The values in the table were obtained from PBEsol calculations in GPAW and cover the maximum atomic spin moment and maximum gap near the Fermi level of 11 chlorine-doped crystals.

```
crystal      crystal structure                             defect  max. spin moment of an atom (μB)  max. gap near the Fermi level (eV)
Al2TeSe                      –  Cl-doped, sheet, cell of 36 atoms                               0.0                                1.21
TiO2                    P3_121         Cl-doped, cell of 27 atoms                               0.2                                3.41
Y3ScO6                    P3m1         Cl-doped, cell of 30 atoms                               0.1                                3.34
MnP2O6                   P-31m         Cl-doped, cell of 27 atoms                               4.4                                1.14
ZrHfSi2O8                  I-4         Cl-doped, cell of 24 atoms                               0.4                                3.88
GeSnSeS3                    P1         Cl-doped, cell of 36 atoms                               0.2                                0.74
Ba3Sr3P4O16               C2/m         Cl-doped, cell of 26 atoms                               0.3                                1.84
SiGeS4                     I-4         Cl-doped, cell of 30 atoms                               0.2                                1.00
VCu3Se4                  P-43m         Cl-doped, cell of 32 atoms                               0.9                                0.58
K3SbSe4                    R3c         Cl-doped, cell of 32 atoms                               0.1                                0.81
W2MoSe3S3                    –  Cl-doped, sheet, cell of 27 atoms                               0.3                                1.34
```

The maximum gap near the Fermi level ranged from 0.58 eV for Cl-doped VCu3Se4 to 3.88 eV for Cl-doped ZrHfSi2O8, so these two crystals had the smallest and the largest maximum gap near the Fermi level in the set. The values did not reveal any clear link between the maximum gap near the Fermi level and the maximum atomic spin moment. A mean maximum gap near the Fermi level of 2.72 eV was found for the 5 crystals that contain oxygen, and one of 0.95 eV for all others.